### Values of band gaps for crystals of space group I-4m2

Calculated band gaps are given here for 7 crystals of space group I-4m2. The method is HSE06, and the program is PySCF. The crystal structures had been relaxed beforehand with PBEsol. Mean atomic masses come from the chemical formula alone.

| crystal | band gap (eV) | mean atomic mass (u) |
|---|---|---|
| Al2InP3 | 2.3 | 43.6 |
| In2BP3 | 0.9 | 55.6 |
| Al2InAs3 | 1.8 | 65.6 |
| Cd2HgS3 | 1.2 | 86.9 |
| Al2InSb3 | 1.5 | 89.0 |
| Al2InBi3 | 0.0 | 132.6 |
| Cd2HgTe3 | 0.8 | 134.7 |

Where the band gap is larger, the mean atomic mass is usually lower. The tendency fails for Al2InSb3 and In2BP3. The band gap is 1.5 eV for Al2InSb3 and 0.9 eV for In2BP3. The mean atomic mass is 89.0 u for Al2InSb3 and 55.6 u for In2BP3, so that of Al2InSb3 is higher. In the series Al2InP3 2.3 eV, Al2InAs3 1.8 eV, Al2InSb3 1.5 eV, Al2InBi3 0.0 eV, one element moves down a group. The band gap drops with every step.